Calculated density and effective hole mass of crystals of space group P3m1

We calculated the density and effective hole mass of 12 crystals of space group P3m1 with PBEsol, using CP2K 2026.2, and list them in the following table.

<table>
<tr><th>crystal</th><th>density (g/cm³)</th><th>hole mass (mₑ)</th></tr>
<tr><td>ScAl3N4</td><td>3.290</td><td>1.4</td></tr>
<tr><td>ZrSiC2</td><td>4.507</td><td>0.3</td></tr>
<tr><td>LaAlInN3</td><td>6.837</td><td>0.7</td></tr>
<tr><td>Si3Ge</td><td>3.095</td><td>0.2</td></tr>
<tr><td>YScO3</td><td>4.972</td><td>0.9</td></tr>
<tr><td>YScGaN3</td><td>5.813</td><td>0.6</td></tr>
<tr><td>BaSr2Ti3O9</td><td>5.443</td><td>1.1</td></tr>
<tr><td>InBN2</td><td>6.035</td><td>0.4</td></tr>
<tr><td>SrGeCO</td><td>4.774</td><td>1.7</td></tr>
<tr><td>MgZn3Se4</td><td>4.678</td><td>0.3</td></tr>
<tr><td>Zn3HgS4</td><td>5.236</td><td>0.4</td></tr>
<tr><td>BaSr2Ti2SnO9</td><td>5.783</td><td>1.1</td></tr>
</table>

The table shows no clear relation between density and effective hole mass. The density is highest for LaAlInN3, at 6.837 g/cm³, and lowest for Si3Ge, at 3.095 g/cm³.